## Crystals of space group F-43m compared by mean nearest-neighbour distance and longitudinal speed of sound

Take 9 crystals of space group F-43m. Their mean nearest-neighbour distance and longitudinal speed of sound, as listed below, were obtained from PBE calculations in GPAW.

| crystal | mean nearest-neighbour distance (Å) | longitudinal speed of sound (km/s) |
|---|---|---|
| LiAl5S8 | 2.34 | 6.988 |
| TiNiWMo | 2.68 | 5.329 |
| YZnAlPd | 2.87 | 4.196 |
| SiPbO4 | 1.70 | 5.322 |
| Y4MgZnSe8 | 2.65 | 4.208 |
| Mg4SnPbO8 | 2.05 | 6.239 |
| SiGe5N8 | 1.90 | 8.870 |
| ZnIn4HgS8 | 2.54 | 4.397 |
| ZrSiO4 | 1.69 | 7.768 |

The mean nearest-neighbour distance and the longitudinal speed of sound tend to go opposite ways. A larger mean nearest-neighbour distance usually comes with a lower longitudinal speed of sound. There can be exceptions. LiAl5S8 and SiPbO4 break the pattern. The mean nearest-neighbour distance of LiAl5S8 is larger: 2.34 Å against 1.70 Å. But its longitudinal speed of sound is higher: 6.988 km/s against 5.322 km/s. One more exception involves TiNiWMo and ZnIn4HgS8. On mean nearest-neighbour distance, TiNiWMo is ahead with the larger value: 2.68 Å against 2.54 Å. On longitudinal speed of sound, though, TiNiWMo comes out higher: 5.329 km/s against 4.397 km/s. Now split the table. 3 crystals contain zinc. Their mean longitudinal speed of sound is 4.267 km/s. The others average 6.753 km/s. In the table, SiGe5N8 has the highest longitudinal speed of sound. That value is 8.870 km/s. At the other end sits YZnAlPd, with 4.196 km/s. SiPbO4 and ZrSiO4 almost match in mean nearest-neighbour distance: 1.70 Å against 1.69 Å. In longitudinal speed of sound they differ clearly: 5.322 km/s against 7.768 km/s.